# Density of states near the Fermi level and density of crystals of space group Pm-3m

The table lists the density of states near the Fermi level and density of 17 crystals of space group Pm-3m, calculated with PBEsol in GPAW 26.7.0. Unlike the other columns, the mean atomic mass needs no calculation beyond the formula.

| crystal | DOS within 0.2 eV of the Fermi level (states/eV per atom) | mean atomic mass (u) | density (g/cm³) |
|---|---|---|---|
| Hg3NF3 | 0.1 | 96.1 | 10.2 |
| Fe3ReN | 1.4 | 73.6 | 11.6 |
| TiFe3N | 0.8 | 45.9 | 7.4 |
| Cr3GaN | 1.0 | 47.9 | 7.3 |
| YRh3B | 0.7 | 81.7 | 9.4 |
| Ti3CrN4 | 0.4 | 31.5 | 5.7 |
| Zn3PbTe4 | 0.3 | 114.2 | 7.4 |
| Ca3GeAs | 0.9 | 53.6 | 2.8 |
| V4C | 1.2 | 43.2 | 5.9 |
| Al3RhN | 0.3 | 39.6 | 5.4 |
| Y3SnC | 0.4 | 79.5 | 5.9 |
| Ti3AlB | 0.6 | 36.3 | 4.0 |
| Zn3SbN | 0.2 | 66.4 | 7.3 |
| HfTi3N4 | 0.4 | 47.3 | 7.9 |
| LaB6 | 0.1 | 29.1 | 4.8 |
| Hf4CN3 | 0.3 | 96.0 | 13.7 |
| HfCo3C | 0.9 | 73.5 | 11.1 |

Crystals with a higher density mostly have a higher mean atomic mass as well. The tendency fails for HfTi3N4 and Y3SnC. Although HfTi3N4 has the higher density (7.9 g/cm³ against 5.9 g/cm³), its mean atomic mass is lower (47.3 u against 79.5 u). The volume per atom of Y3SnC is 22.5 Å³, that of HfTi3N4 only 10.0 Å³. This outweighs the heavier atoms of Y3SnC, which is therefore the less dense crystal. For the 3 crystals that contain hafnium, the mean density is 10.9 g/cm³, against 6.8 g/cm³ for the others. Of all entries, Hf4CN3 has the highest density, at 13.7 g/cm³, and Ca3GeAs the lowest, at 2.8 g/cm³.